The following table collects density and volume per atom for 11 crystals of space group Pm-3m. These are calculated values, obtained with PBE using VASP 6.6.1. We should keep in mind that the mean atomic mass is taken from the formula. It is not a calculated result.

```
crystal,mean atomic mass (u),density (g/cm³),volume per atom (Å³)
Li3TeH,29.9,3.38,14.68
Hf4Te,168.3,9.88,28.29
Te4O,105.3,7.27,24.04
B3As5,50.9,5.72,14.76
Mo2C3,45.6,6.12,12.38
La3O2,89.7,6.50,22.92
Ca3Pb2,106.9,4.22,42.10
VH6,8.1,2.93,4.62
Au,197.0,15.77,20.74
Ga4O3,46.7,5.54,13.99
LiNi3Pd,57.9,4.97,19.32
```

The density ranges from 2.93 g/cm³ for VH6 to 15.77 g/cm³ for Au. Crystals with a higher mean atomic mass tend to have a higher density as well. We should not read too much into this tendency. For Ca3Pb2 the mean atomic mass is 106.9 u and for Mo2C3 it is 45.6 u, so Ca3Pb2 has the higher mean atomic mass. Its density, however, is lower, at 4.22 g/cm³ against 6.12 g/cm³. Ca3Pb2 has heavier atoms than Mo2C3, yet it is less dense. This follows from the room its atoms occupy, 42.10 Å³ per atom against 12.38 Å³, since density is the mean atomic mass divided by the volume per atom.